Listed here are the surface energy, work function and maximum atomic spin moment of 9 films with (010) faces. All values were obtained from PBE calculations run in SIESTA 5.4.2.

| crystal | crystal structure | film | surface energy (J/m²) | work function (eV) | max. spin moment of an atom (μB) |
|---|---|---|---|---|---|
| CrAs(010) | Pnma | 7.2 Å | 1.21 | 4.7 | 3.34 |
| FeNi(010) | Cmmm | 21.5 Å | 2.56 | 4.2 | 3.05 |
| Fe5Ni(010) | Cmmm | 12.1 Å | 2.75 | 4.4 | 2.86 |
| FeCoB(010) | Ima2 | 10.1 Å | 3.37 | 3.3 | 2.82 |
| FeCoB2(010) | Amm2 | 7.2 Å | 3.37 | 4.5 | 2.33 |
| FeNiB2(010) | Amm2 | 8.7 Å | 3.07 | 4.4 | 2.17 |
| TaVO4(010) | Cmmm | 6.7 Å | 0.45 | 4.6 | 1.81 |
| TiVO4(010) | Pmn2_1 | 3.7 Å | 0.45 | 4.7 | 0.75 |
| CoAs(010) | Pnma | 7.0 Å | 1.31 | 4.8 | 0.35 |

- Where a crystal has a higher surface energy than another, its work function is in most cases smaller.
- An exception is found for FeCoB2(010) and FeNi(010): FeCoB2(010) has the higher surface energy of the two (3.37 J/m² against 2.56 J/m²), yet its work function is larger (4.5 eV against 4.2 eV).
- A mean work function of 4.2 eV is obtained for the 5 crystals that contain iron, compared with 4.7 eV for the others.